**Computed densities of states near the Fermi level: crystals of two elements**

The table lists densities of states near the Fermi level for 11 crystals of two elements, calculated with SCAN in VASP. Before these calculations, each structure was relaxed with r2SCAN. Mean atomic mass is fixed by the formula, so it is not a result of these calculations.

| crystal | structure | DOS within 0.2 eV of the Fermi level (states/eV per atom) | mean atomic mass (u) |
|---|---|---|---|
| La2Sb | I4/mmm | 1.2 | 133 |
| Al3Pt5 | Cmmm | 0.3 | 132 |
| GaIr | Pnma | 0.5 | 131 |
| Ta3As5 | Pmmm | 0.5 | 115 |
| Pd2Ge | P6_3/mmc | 0.5 | 95 |
| Nb3Mo4 | C2/m | 0.5 | 95 |
| SiSn2 | Imma | 0.1 | 89 |
| Ti3Mo4 | C2/m | 1.1 | 75 |
| V3Co | Pm-3n | 0.6 | 53 |
| Co2Si | P6_3/mmc | 0.7 | 49 |
| NbO2 | I4_1/amd | 0.2 | 42 |

The highest density of states near the Fermi level belongs to La2Sb (1.2 states/eV per atom), the lowest to SiSn2 (0.1 states/eV per atom). In this table the mean atomic mass and the density of states near the Fermi level show no clear relation. For La2Sb and GaIr the mean atomic mass is close, 133 u and 131 u, while the density of states near the Fermi level is clearly apart, 1.2 states/eV per atom and 0.5 states/eV per atom.